## Lattice parameter b, volume per atom, band gap and density across crystals of space group Pm that contain nitrogen

The table lists the lattice parameter b, volume per atom, band gap and density of 9 crystals of space group Pm that contain nitrogen. All values were calculated with optB88-vdW in SIESTA 5.4.2.

| crystal | b (Å) | volume per atom (Å³) | band gap (eV) | density (g/cm³) |
|---|---|---|---|---|
| Zr2HfMoC2N2 | 3.19 | 12.471 | 0.0 | 8.470 |
| Hf2GeN4 | 3.42 | 15.483 | 1.2 | 7.441 |
| Hf3Ge3N8 | 3.31 | 14.954 | 1.4 | 6.864 |
| Si3Pb3N8 | 3.19 | 14.207 | 0.0 | 6.828 |
| YGaIn2N4 | 3.56 | 15.641 | 0.6 | 5.896 |
| GeSn2N4 | 3.37 | 15.518 | 0.0 | 5.596 |
| Ge3Sn3N8 | 3.31 | 15.006 | 0.2 | 5.423 |
| Al2GaInN4 | 3.25 | 12.264 | 1.7 | 4.985 |
| Si3Ge3N8 | 3.03 | 11.800 | 3.0 | 4.164 |

Ordering the crystals by rising lattice parameter b puts them roughly in order of rising volume per atom too. Compare Al2GaInN4 and Si3Pb3N8. The lattice parameter b is 3.25 Å for Al2GaInN4 and 3.19 Å for Si3Pb3N8, so Al2GaInN4 has the larger lattice parameter b. Still, its volume per atom of 12.264 Å³ is smaller than the 14.207 Å³ of Si3Pb3N8. The range of lattice parameter b runs from 3.03 Å for Si3Ge3N8 up to 3.56 Å for YGaIn2N4.

A calculation like this says nothing about whether each crystal can be made. A few of them are known only on paper.